We consider 10 crystals that contain bromine. Their Young's modulus and formation energy, given in the table, are results of PET-MAD-S 1.6 calculations carried out in UPET.

| crystal | structure | Young's modulus (GPa) | formation energy (eV/atom) |
|---|---|---|---|
| RbBr2F | P4/mmm | 15.6 | -1.59 |
| LiCuIBr | R3m | 23.8 | -0.96 |
| Ca3Br4F2 | I4/mmm | 20.8 | -2.83 |
| ZnH8Br2N4 | C2/m | 33.6 | -0.39 |
| CsBr | rock salt | 14.0 | -2.13 |
| K3Na2Br5 | I4/mmm | 26.2 | -1.98 |
| KPbIBrCl | Pmmm | 21.3 | -1.44 |
| Rb2CaZnBr6 | Fm-3m | 32.2 | -1.90 |
| Cs3BrCl2 | Immm | 15.9 | -2.21 |
| Cu2PBr | R3m | 40.8 | -0.06 |

Among these crystals, Cu2PBr has the highest formation energy and Ca3Br4F2 the lowest. In most cases, the crystals whose Young's modulus is higher are also those whose formation energy is higher. One exception is Ca3Br4F2. Its Young's modulus of 20.8 GPa exceeds the 15.6 GPa of RbBr2F, while its formation energy, at -2.83 eV/atom, is lower than that of RbBr2F, at -1.59 eV/atom. K3Na2Br5 and KPbIBrCl provide another counterexample. With 26.2 GPa against 21.3 GPa, K3Na2Br5 has the higher Young's modulus of the two, but its formation energy, -1.98 eV/atom, is lower than the value of -1.44 eV/atom for KPbIBrCl.